**Calculated maximum atomic spin moment, density of states near the Fermi level and Fermi velocity of crystals that contain nitrogen**

Calculations with PBE in FLEUR gave the maximum atomic spin moment, density of states near the Fermi level and Fermi velocity of 12 crystals that contain nitrogen, which the table reports. Structural relaxation was done in advance, with PBEsol.

```
crystal  structure  max. spin moment of an atom (μB)  DOS within 0.2 eV of the Fermi level (states/eV per atom)  mean Fermi velocity (×10⁵ m/s)
ZrVCN         P3m1                             0.328                                                      0.695                             2.5
ZrVN2         Imm2                             0.430                                                      0.538                             2.0
HfVN2         Imm2                             0.456                                                      0.486                             2.0
CrWN2        P-6m2                             0.664                                                      0.786                             3.2
TaCrN2       P-6m2                             0.748                                                      0.605                             2.1
ZrCoN2        R-3m                             0.862                                                      0.600                             2.8
TaCrN2        I4mm                             1.850                                                      0.514                             3.6
HfCrCN         R3m                             2.134                                                      0.503                             3.2
ZrCrN2       P-3m1                             2.158                                                      0.338                             3.2
NbCrN2      P4/mmm                             2.274                                                      0.443                             6.1
MnN      rock salt                             2.464                                                      0.599                             5.1
ZrCrN2      P4/mmm                             2.598                                                      0.347                             5.9
```

Of all entries, ZrCrN2 (P4/mmm) has the largest maximum atomic spin moment (2.598 μB) and ZrVCN the smallest maximum atomic spin moment (0.328 μB). The Fermi velocity and the maximum atomic spin moment tend to rise together: where the Fermi velocity is higher, the maximum atomic spin moment is mostly larger as well. The tendency does not hold for ZrVCN compared with HfVN2. Although the Fermi velocity of ZrVCN is higher, at 2.5 ×10⁵ m/s against 2.0 ×10⁵ m/s, its maximum atomic spin moment of 0.328 μB is smaller than the 0.456 μB of HfVN2. Likewise, CrWN2 has a higher Fermi velocity than ZrCoN2 (3.2 ×10⁵ m/s against 2.8 ×10⁵ m/s) and still shows a smaller maximum atomic spin moment (0.664 μB against 0.862 μB). For the 3 crystals that contain vanadium, the mean maximum atomic spin moment is 0.405 μB. The remaining entries average 1.750 μB.